Calculated band gap and effective electron mass for 13 crystals of space group P2/m follow. Method: PBE+D3(BJ), program: GPAW. The mean atomic mass column comes from the chemical formula, not from the calculations. As usual for PBE+D3(BJ), the band gaps here are likely smaller than measured ones. Whether all of these crystals can be made is not settled by calculations of this kind. Some are known only on paper.

| crystal | band gap (eV) | mean atomic mass (u) | electron mass (mₑ) |
|---|---|---|---|
| ZrHfSe2S2 | 0.30 | 82 | 0.402 |
| InAgH4O4 | 0.41 | 29 | 0.358 |
| ZrSn3S8 | 0.46 | 59 | 0.552 |
| InCuCl4 | 0.51 | 53 | 0.551 |
| CuSbCl4 | 0.62 | 55 | 0.784 |
| InAgI2Br2 | 0.79 | 106 | 0.733 |
| GeSn3S8 | 0.89 | 57 | 0.513 |
| AgAsH4O4 | 0.98 | 25 | 0.672 |
| ZrTiN2Cl2 | 1.06 | 40 | 1.316 |
| LiInI2Br2 | 1.46 | 89 | 0.531 |
| MgPb3I8 | 2.39 | 138 | 0.395 |
| CaCdH4O4 | 2.68 | 22 | 0.408 |
| ZnCdCl4 | 3.68 | 53 | 0.375 |

In this set, effective electron mass does not follow band gap in any clear way. Mean effective electron mass: 0.757 mₑ for the 4 crystals that contain chlorine, 0.507 mₑ for the rest.